### Ionisation energy, mean nearest-neighbour distance and surface energy for films with (110) faces

VASP 6.6.1 was used with PBE to calculate the ionisation energy, mean nearest-neighbour distance and surface energy of the 8 films with (110) faces tabulated below.

| crystal | crystal structure | film | ionisation energy (eV) | mean nearest-neighbour distance (Å) | surface energy (J/m²) |
|---|---|---|---|---|---|
| ZrSiO4(110) | I4_1/amd | 4.7 Å | 7.767 | 1.74 | 1.11 |
| BN(110) | zinc blende | 5.1 Å | 6.465 | 1.49 | 2.67 |
| Ta2O5(110) | Cmmm | 14.9 Å | 6.457 | 1.92 | 0.59 |
| Na2HgO2(110) | I4/mmm | 7.4 Å | 4.821 | 2.14 | 0.22 |
| Sc3In2N5(110) | I4/mmm | 9.2 Å | 4.162 | 2.22 | 0.91 |
| LiCuO(110) | I4/mmm | 18.1 Å | 3.913 | 1.90 | 0.31 |
| ScAlN2(110) | P4/mmm | 8.7 Å | 3.655 | 2.08 | 0.95 |
| CsNaAu2(110) | P4/mmm | 5.6 Å | 3.155 | 3.15 | 0.15 |

As a rule, though not without exception, a higher surface energy is accompanied by a smaller mean nearest-neighbour distance in this set. The trend does not hold for Sc3In2N5(110) and LiCuO(110). Although Sc3In2N5(110) has the higher surface energy of the two (0.91 J/m² versus 0.31 J/m²), its mean nearest-neighbour distance of 2.22 Å is larger than that of LiCuO(110) (1.90 Å). The highest surface energy in the table belongs to BN(110) (2.67 J/m²), and the lowest to CsNaAu2(110) (0.15 J/m²). Averaged over the 3 entries that contain nitrogen, the surface energy is 1.51 J/m², compared with 0.48 J/m² for the rest.